The table below gives the band gaps of 10 crystals that contain selenium, as calculated with optB86b-vdW in VASP 6.6.1. The calculations were done on structures that had previously been relaxed with PBEsol. The mean atomic mass is not a result of the calculations but follows directly from the formula.

| crystal | structure | mean atomic mass (u) | band gap (eV) |
|---|---|---|---|
| GaTlTeSe | Fmmm | 120 | 0.296 |
| Cd3Hg3Se2S4 | Cm | 102 | 0.000 |
| Ge2SnTe2Se | Cm | 100 | 0.232 |
| Hg3PbTe3Se | P4/mmm | 159 | 0.000 |
| Na5LiSe6 | P-62m | 50 | 0.000 |
| Cr2Se3 | R-3 | 68 | 0.000 |
| Cd2SeS | P3m1 | 84 | 0.701 |
| LiZnPSe4 | I-4 | 60 | 1.603 |
| ZnGa2Se4 | Ama2 | 74 | 0.776 |
| YSe | rock salt | 84 | 0.000 |

In this table, the band gap does not follow the mean atomic mass in any clear way.